## Density, volume per atom and Debye temperature in crystals that contain nitrogen

The table lists the density, volume per atom and Debye temperature of 10 crystals that contain nitrogen, all calculated with r2SCAN in the unnamed code.

```
crystal,structure,density (g/cm³),volume per atom (Å³),elastic Debye temperature (K)
Ta2WN3,P-6,14.5,11.188,473
Hf2CN,P4/mmm,13.2,12.034,562
TaMoN,R3m,12.7,12.652,306
Zr3Ta5N8,Amm2,12.1,11.074,588
HfTiN2,Pmmn,9.9,10.652,595
Nb2VCN2,P-6m2,7.4,10.325,770
TiNb2CN2,P-6m2,7.1,10.718,713
TiInN2,P4/mmm,7.1,11.222,596
YAl2N3,P-3m1,5.0,10.335,770
Sr3GaN3,P6_3/m,4.6,19.169,368
```

Where the Debye temperature is higher, the volume per atom tends to be smaller. The tendency fails for TiInN2 against Zr3Ta5N8: the Debye temperature of TiInN2 is higher (596 K versus 588 K), and still its volume per atom is larger (11.222 Å³ versus 11.074 Å³). Splitting the table, we find a mean Debye temperature of 456 K among the 3 crystals that contain tantalum and 625 K among the remaining ones.